**Films with (010) faces: calculated mean nearest-neighbour distance and surface energy**

Below are mean nearest-neighbour distance and surface energy for 6 films with (010) faces. All numbers come from PET-OMat-S calculations run in UPET.

| crystal | crystal structure | film | mean nearest-neighbour distance (Å) | surface energy (J/m²) |
|---|---|---|---|---|
| VNi2(010) | Immm | 8.9 Å | 2.49 | 2.8 |
| FeNiB2(010) | Pmc2_1 | 11.7 Å | 1.93 | 2.3 |
| FeCo(010) | Cmmm | 16.2 Å | 2.43 | 2.3 |
| ZrO2(010) | P2_1/c | 10.5 Å | 2.05 | 2.2 |
| MgSiN2(010) | Pna2_1 | 6.5 Å | 1.78 | 1.9 |
| MgAl2Cu(010) | Cmcm | 13.8 Å | 2.55 | 0.9 |

Plotted against each other, mean nearest-neighbour distance and surface energy show no clear pattern for these crystals. Between MgAl2Cu(010) (0.9 J/m²) and VNi2(010) (2.8 J/m²) lies the whole spread of surface energy in this table.